# Arsenic vacancies: density of states near the Fermi level and defect formation energy

Calculations with PBEsol in the unnamed plane-wave code supplied the density of states near the Fermi level and defect formation energy shown for the 9 arsenic vacancies in this table.

```
crystal	crystal structure	defect	DOS within 0.4 eV of the Fermi level (states/eV per atom)	defect formation energy (eV)
In2AsN	R3m	As vacancy, cell of 51 atoms	0.168	-0.199
Hf3As2S3	P-62m	As vacancy, cell of 23 atoms	0.230	1.849
Ga2SbAs	R3m	As vacancy, cell of 27 atoms	0.231	2.418
AlAs	rock salt	As vacancy, cell of 53 atoms	0.322	0.694
Hf2AsP	P6_3/mmc	As vacancy, cell of 31 atoms	0.323	3.883
ThSc3As4	Pm-3m	As vacancy (next to 4 Sc and 2 Th), cell of 31 atoms	0.379	3.224
Nb2AsC	P6_3/mmc	As vacancy, cell of 31 atoms	0.389	2.441
BaCuAs	P6_3/mmc	As vacancy, cell of 23 atoms	0.411	3.361
BaMn2As2	I4/mmm	As vacancy, cell of 24 atoms	0.504	3.378
```

- The highest defect formation energy in the set belongs to the As vacancy in Hf2AsP (3.883 eV), and the lowest belongs to the As vacancy in In2AsN (-0.199 eV).
- Crystals with a higher defect formation energy tend to have a higher density of states near the Fermi level as well, though the trend is not strict.
- Not every pair follows it, however. For the As vacancy in Hf2AsP the defect formation energy is 3.883 eV and for the As vacancy in Nb2AsC it is 2.441 eV, so the As vacancy in Hf2AsP has the higher defect formation energy, but its density of states near the Fermi level of 0.323 states/eV per atom is lower than the 0.389 states/eV per atom found for the As vacancy in Nb2AsC.

Defects here carry no charge, and their energies are taken relative to the pure elements with which atoms are exchanged.